## Results for sheets that contain sulfur: band gap and mean nearest-neighbour distance

The calculations used AM05 as implemented in Quantum ESPRESSO. They were carried out for 8 sheets that contain sulfur. The table gives the resulting band gap and mean nearest-neighbour distance.

<table>
<tr><th>crystal</th><th>band gap (eV)</th><th>mean nearest-neighbour distance (Å)</th></tr>
<tr><td>PtS2</td><td>1.80</td><td>2.374</td></tr>
<tr><td>Zr3HfS8</td><td>1.02</td><td>2.541</td></tr>
<tr><td>Zr3SnS8</td><td>0.00</td><td>2.561</td></tr>
<tr><td>ZrSnS4</td><td>0.22</td><td>2.549</td></tr>
<tr><td>TaNbSe2S2</td><td>0.00</td><td>2.497</td></tr>
<tr><td>TiSnS4</td><td>0.00</td><td>2.459</td></tr>
<tr><td>NbSnS4</td><td>0.00</td><td>2.485</td></tr>
<tr><td>HfSnS4</td><td>0.27</td><td>2.540</td></tr>
</table>

A crystal's mean nearest-neighbour distance gives no clear hint of its band gap in this set.